# Computed change in volume per atom and distance to the site's neighbours for point defects in crystals that contain zinc

Calculations with r2SCAN in VASP 6.6.1 gave the change in volume per atom and distance to the site's neighbours of 8 point defects in crystals that contain zinc, which are collected in the table below.

```
crystal,crystal structure,defect,change in volume (%),mean distance to neighbours (Å)
Zn3CdO4,P3m1,16.7% Al,-2.79,1.875
ZnS,R3m,6.67% B,-2.33,1.976
Zn3Se2S,P3m1,"P-doped, cell of 24 atoms",0.05,2.321
MgZnO2,Cm,"Al-doped, cell of 36 atoms",0.08,1.794
ZnCuAgSiTe4,I-4,"Ga-doped, cell of 32 atoms",0.30,2.632
Li2ZnPd4Sn,R-3m,"In-doped, cell of 32 atoms",1.84,2.725
Zn3Al5,P2/m,"Sn-doped, cell of 32 atoms",2.73,2.911
RbZn4As3,P4/mmm,25% Ga,3.98,2.574
```

The table showed a tendency for the change in volume per atom to be larger in crystals where the distance to the site's neighbours was larger. This tendency did not hold for ZnS with 6.67% B and Al-doped MgZnO2. Although ZnS with 6.67% B had the larger distance to the site's neighbours (1.976 Å against 1.794 Å), its change in volume per atom of -2.33 % was smaller than the 0.08 % of Al-doped MgZnO2. No crystal in the table exceeded RbZn4As3 with 25% Ga in change in volume per atom (3.98 %), and none fell below Zn3CdO4 with 16.7% Al (-2.79 %).